**Mean nearest-neighbour distance and surface energy for a set of films with (111) faces**

Each row of the table below is one of 11 films with (111) faces. The columns give the mean nearest-neighbour distance and surface energy, which we calculated with SevenNet-l3i5 in SevenNet 0.13.0.

```
crystal       crystal structure    film  mean nearest-neighbour distance (Å)  surface energy (J/m²)
Rh(111)                     fcc  10.9 Å                                2.708                  1.577
Cu2O(111)                 Pn-3m   9.8 Å                                1.845                  0.803
Al2Pt(111)         antifluorite   3.4 Å                                2.475                  1.083
TaAg3(111)           Cu3Au type   7.2 Å                                2.875                  0.931
Sc6In2O(111)              Fm-3m   5.1 Å                                2.417                  0.963
Ag2O(111)                 Pn-3m   8.3 Å                                2.080                  0.436
Ni(111)                     fcc  18.0 Å                                2.479                  1.935
Sr3Ca(111)           Cu3Au type   6.8 Å                                4.080                  0.108
Mg2Si(111)         antifluorite  11.0 Å                                2.714                  0.475
NiCu2(111)             fluorite  15.9 Å                                2.347                  1.069
In2Pt(111)         antifluorite  11.2 Å                                2.780                  0.577
```

We also compared the surface energy with the mean nearest-neighbour distance, but in this table the two showed no clear relation. The surface energy was highest for Ni(111) at 1.935 J/m² and lowest for Sr3Ca(111) at 0.108 J/m².